We calculated the density of states near the Fermi level and net spin moment per atom of 7 crystals of two elements. The method was PBEsol, and the program was GPAW with local orbitals. The mean atomic mass is not a calculated result. It follows from the formula.

```
crystal  structure  DOS within 0.2 eV of the Fermi level (states/eV per atom)  net moment per atom (μB)  mean atomic mass (u)
Mn2S3         R-3c                                                      0.560                       0.0                    41
FeCo          Cmmm                                                      0.991                       2.1                    57
CoCu        P4/nmm                                                      0.949                       0.8                    61
Mn2Se3        R-3c                                                      0.630                       0.0                    69
Fe3Sn     P6_3/mmc                                                      0.667                       1.6                    72
CoSb        P6/mmm                                                      0.799                       0.2                    90
Mn2Te3        R-3c                                                      0.721                       0.0                    99
```

- The net spin moment per atom and the density of states near the Fermi level tend to rise together. A larger net spin moment per atom usually comes with a higher density of states near the Fermi level.
- CoSb and Fe3Sn are a counterexample. With 1.6 μB against 0.2 μB, Fe3Sn has the larger net spin moment per atom. But its density of states near the Fermi level is lower: 0.667 states/eV per atom, against 0.799 states/eV per atom for CoSb.
- The net spin moment per atom averages 0.0 μB over the 3 crystals that contain manganese. Over the other crystals it averages 1.2 μB.